The band gap and formation energy were calculated for 10 crystals that contain phosphorus. The method is PBE. The program is Quantum ESPRESSO 7.5. The mean atomic mass comes from the formula, not from the calculations. The band gaps here use PBE. They are usually smaller than measured values.

```
crystal	band gap (eV)	formation energy (eV/atom)	mean atomic mass (u)
BaNiCuP2 (I-4m2)	0.00	-0.65	64
GaIn4Sb3P2 (R3m)	0.00	-0.14	96
Ga4SbAs2P (Pm)	0.00	-0.28	73
In5SbAsP3 (R3m)	0.00	-0.18	86
NbAsP (C2/m)	0.00	-0.61	66
SrCd2P2 (P-3m1)	0.69	-0.61	75
ZnAl2P2I2 (P1)	0.92	-0.36	62
Al8AsP7 (R3m)	1.28	-0.61	32
Mg3PN (Pnma)	1.62	-0.75	24
AlPO4 (P3_221)	5.60	-2.62	20
```

Mean band gap of the 3 crystals that contain aluminium: 2.60 eV. Mean band gap of the others: 0.33 eV. The mean atomic mass and the band gap tend to move in opposite directions. A higher mean atomic mass mostly goes with a smaller band gap. Compare SrCd2P2 and BaNiCuP2. SrCd2P2 has a higher mean atomic mass, 75 u against 64 u. Yet its band gap is larger, 0.69 eV against 0.00 eV.